Here we turn to 8 crystals of space group Cm, whose longitudinal speed of sound, volume per atom and transverse speed of sound were calculated with MACE-MPA-0. All calculations were made in MACE 0.3.16, and the table below sets out the results.

| crystal | longitudinal speed of sound (km/s) | volume per atom (Å³) | transverse speed of sound (km/s) |
|---|---|---|---|
| Cd2Bi2S4IBr | 2.7 | 27.54 | 1.5 |
| GaIn2Sb3 | 3.6 | 33.90 | 1.9 |
| FeCoPd2 | 4.9 | 13.80 | 2.4 |
| Al2Ga6As7P | 5.1 | 23.22 | 2.8 |
| Sc2GeSnO7 | 6.4 | 13.81 | 3.2 |
| Al2Ga2InAsP4 | 6.0 | 22.40 | 3.3 |
| NbGa2SbO8 | 6.6 | 12.93 | 3.3 |
| Al4PN3 | 9.1 | 12.89 | 4.9 |

The volume per atom spans a range from 12.89 Å³ for Al4PN3 up to 33.90 Å³ for GaIn2Sb3. On the whole, the volume per atom is smaller where the longitudinal speed of sound is higher. This is a tendency, not a strict law. Compare Al2Ga2InAsP4 with FeCoPd2. The longitudinal speed of sound is 6.0 km/s for Al2Ga2InAsP4 and 4.9 km/s for FeCoPd2, so that of Al2Ga2InAsP4 is higher. Even so, the volume per atom of Al2Ga2InAsP4, 22.40 Å³, is larger than that of FeCoPd2, 13.80 Å³.